Computed densities across crystals of two elements

This page gives calculated densities for 9 crystals of two elements. The calculations were done in the unnamed code at the PBE+D4 level. The mean atomic mass is simply derived from the formula, so it does not depend on the calculations.

| crystal | mean atomic mass (u) | density (g/cm³) |
|---|---|---|
| HfC (rock salt) | 95.25 | 12.77 |
| AgO (CsCl type) | 61.93 | 8.80 |
| ZrC (rock salt) | 51.62 | 6.67 |
| YSb (rock salt) | 105.33 | 6.06 |
| TiC (rock salt) | 29.94 | 4.98 |
| CdS (wurtzite) | 72.23 | 4.78 |
| TiO2 (rutile) | 26.62 | 4.23 |
| AlP (zinc blende) | 28.98 | 2.38 |
| Li2S (antifluorite) | 15.31 | 1.70 |

In terms of density, Li2S sits at the low end with 1.70 g/cm³ and HfC at the high end with 12.77 g/cm³. There is a rough trend that the density is higher where the mean atomic mass is higher. The trend breaks for YSb and AgO. YSb has a mean atomic mass of 105.33 u and AgO one of 61.93 u, yet the density is 6.06 g/cm³ for YSb and 8.80 g/cm³ for AgO, so lower for YSb. With a volume per atom of 28.9 Å³ against 11.7 Å³ for AgO, the atoms of YSb are spread out enough to make it the less dense of the two, despite their higher mass. Here is a series where one element moves down its group: TiC 4.98 g/cm³, ZrC 6.67 g/cm³, HfC 12.77 g/cm³. The density rises at every step.